Results for crystals of two elements: maximum zone-centre phonon frequency without LO shift, minimum direct gap and mean nearest-neighbour distance

This table collects calculated values of maximum zone-centre phonon frequency without LO shift, minimum direct gap and mean nearest-neighbour distance for 7 crystals of two elements. The calculations used PBEsol+D4 as implemented in the unnamed plane-wave code. The column of mean atomic masses is taken from the formulas rather than computed.

| crystal | structure | max. phonon at Γ, no LO shift (cm⁻¹) | mean atomic mass (u) | minimum direct gap (eV) | mean nearest-neighbour distance (Å) |
|---|---|---|---|---|---|
| MgSe | rock salt | 201 | 51.6 | 2.6 | 2.706 |
| MgSe | zinc blende | 277 | 51.6 | 2.6 | 2.556 |
| CaO | rock salt | 280 | 28.0 | 3.9 | 2.375 |
| MgSe | wurtzite | 294 | 51.6 | 2.6 | 2.555 |
| AlAs | zinc blende | 360 | 51.0 | 2.0 | 2.443 |
| MgSe | NiAs type | 376 | 51.6 | 2.5 | 2.710 |
| SrC2 | I4/mmm | 1867 | 37.2 | 2.2 | 1.750 |

The maximum zone-centre phonon frequency without LO shift and the minimum direct gap broadly run in opposite directions. The tendency does not hold for CaO and MgSe (rock salt). Although the maximum zone-centre phonon frequency without LO shift is higher for CaO, at 280 cm⁻¹ compared with 201 cm⁻¹, its minimum direct gap of 3.9 eV is larger than the 2.6 eV of MgSe (rock salt). Of all crystals in the table, CaO has the largest minimum direct gap, at 3.9 eV. The smallest minimum direct gap belongs to AlAs, at 2.0 eV.